Crystals of space group Pm: mean nearest-neighbour distance, formation energy and density

Values of mean nearest-neighbour distance, formation energy and density for 8 crystals of space group Pm. They were calculated in the unnamed code with PBE. The mean atomic mass is not a calculated result. It follows from the formula.

```json
[
  {"crystal": "Ni3PtSi2Ge2", "mean nearest-neighbour distance (Å)": 2.346, "mean atomic mass (u)": 71.6, "formation energy (eV/atom)": -0.443, "density (g/cm³)": 8.6},
  {"crystal": "SiGe5P8", "mean nearest-neighbour distance (Å)": 2.330, "mean atomic mass (u)": 45.6, "formation energy (eV/atom)": 0.191, "density (g/cm³)": 3.2},
  {"crystal": "Ga4In4As7P", "mean nearest-neighbour distance (Å)": 2.526, "mean atomic mass (u)": 80.8, "formation energy (eV/atom)": -0.279, "density (g/cm³)": 5.1},
  {"crystal": "PtIr3SiGe3", "mean nearest-neighbour distance (Å)": 2.466, "mean atomic mass (u)": 127.2, "formation energy (eV/atom)": -0.450, "density (g/cm³)": 13.4},
  {"crystal": "AlGa3SbAsP2", "mean nearest-neighbour distance (Å)": 2.441, "mean atomic mass (u)": 61.8, "formation energy (eV/atom)": -0.319, "density (g/cm³)": 4.3},
  {"crystal": "CdHg5Se3S3", "mean nearest-neighbour distance (Å)": 2.623, "mean atomic mass (u)": 120.7, "formation energy (eV/atom)": -0.253, "density (g/cm³)": 7.0},
  {"crystal": "Pd7IrSi6Ge2", "mean nearest-neighbour distance (Å)": 2.456, "mean atomic mass (u)": 78.2, "formation energy (eV/atom)": -0.532, "density (g/cm³)": 8.5},
  {"crystal": "Ni2Pt4Si5Ge", "mean nearest-neighbour distance (Å)": 2.409, "mean atomic mass (u)": 92.6, "formation energy (eV/atom)": -0.484, "density (g/cm³)": 10.9}
]
```

The mean nearest-neighbour distance follows the mean atomic mass in most cases. A higher mean atomic mass tends to mean a larger mean nearest-neighbour distance. An example that breaks the trend is Ni2Pt4Si5Ge, whose mean atomic mass of 92.6 u is higher than the 78.2 u of Pd7IrSi6Ge2, but whose mean nearest-neighbour distance of 2.409 Å is smaller than the 2.456 Å of Pd7IrSi6Ge2.